# Elastic constant C44, elastic constant C33 and minimum optical phonon frequency for a set of crystals that contain gadolinium

For each of 7 crystals that contain gadolinium the table gives elastic constant C44, elastic constant C33 and minimum optical phonon frequency from MACE-MPA-0 calculations run in MACE.

```
crystal           C44 (GPa)  C33 (GPa)  min. optical phonon at Γ (cm⁻¹)
GdYN2 (P4/mmm)        117.7     305.97                           129.17
LaGdSO2 (P3m1)         62.6     178.15                            97.82
LaGdSeO2 (P3m1)        58.6     183.25                            97.20
LaGdTeO2 (P3m1)        52.0     154.97                            90.86
LaGdO3 (P3m1)          52.4     145.46                            90.14
SmGd (NiAs type)       22.3      79.09                            41.86
LiGdSO (P4/nmm)        12.5     104.91                            40.83
```

In this table, a higher elastic constant C44 usually comes with a higher minimum optical phonon frequency. Not every pair fits. Although the elastic constant C44 of LaGdO3 is higher than that of LaGdTeO2 (52.4 GPa, 52.0 GPa), its minimum optical phonon frequency, 90.14 cm⁻¹, is lower than the 90.86 cm⁻¹ of LaGdTeO2. GdYN2 has the highest minimum optical phonon frequency in the table (129.17 cm⁻¹), and LiGdSO has the lowest minimum optical phonon frequency (40.83 cm⁻¹).